# Formation energy and volume per atom of crystals of space group I4/m

Tabulated are calculated formation energy and volume per atom (SevenNet-0, SevenNet) for 16 crystals of space group I4/m. Unlike the other columns, the mean atomic mass is fixed by the formula alone.

```
crystal,mean atomic mass (u),formation energy (eV/atom),volume per atom (Å³)
Ni2Pt12Ru,170.6,0.00,15.0
CoNi2Pt12,167.8,-0.02,14.9
Ta4N5,88.2,-1.15,11.3
ZrHfPb2O6,78.0,-2.53,14.4
Ni4Mo,66.1,-0.14,11.7
HfCd2SnO6,61.8,-1.93,12.9
Zr4HfS10,57.6,-1.39,20.5
Sr2HfRuO6,55.1,-2.60,13.2
HfTiCd2O6,54.7,-2.34,12.2
Nb5CN4,53.3,-0.90,11.2
Sr2RuSnO6,49.1,-1.98,13.3
HfTi4N4,47.3,-1.66,11.1
Sr2ZrRuO6,46.4,-2.53,13.5
Sr2ZrNbO6,45.5,-3.00,14.0
Sr2TiRuO6,42.0,-2.50,12.4
Ca2TiSnO6,34.3,-2.69,12.2
```

Ni2Pt12Ru has the highest formation energy (0.00 eV/atom), Sr2ZrNbO6 the lowest (−3.00 eV/atom). A higher formation energy tends to go with a higher mean atomic mass. Compared with ZrHfPb2O6, Nb5CN4 has a higher formation energy, −0.90 eV/atom against −2.53 eV/atom, but a lower mean atomic mass, 53.3 u against 78.0 u. Crystals that contain nickel (3 in total) average −0.05 eV/atom in formation energy, the others −2.09 eV/atom. In the series Sr2TiRuO6 −2.50 eV/atom, Sr2ZrRuO6 −2.53 eV/atom, Sr2HfRuO6 −2.60 eV/atom, the formation energy decreases steadily.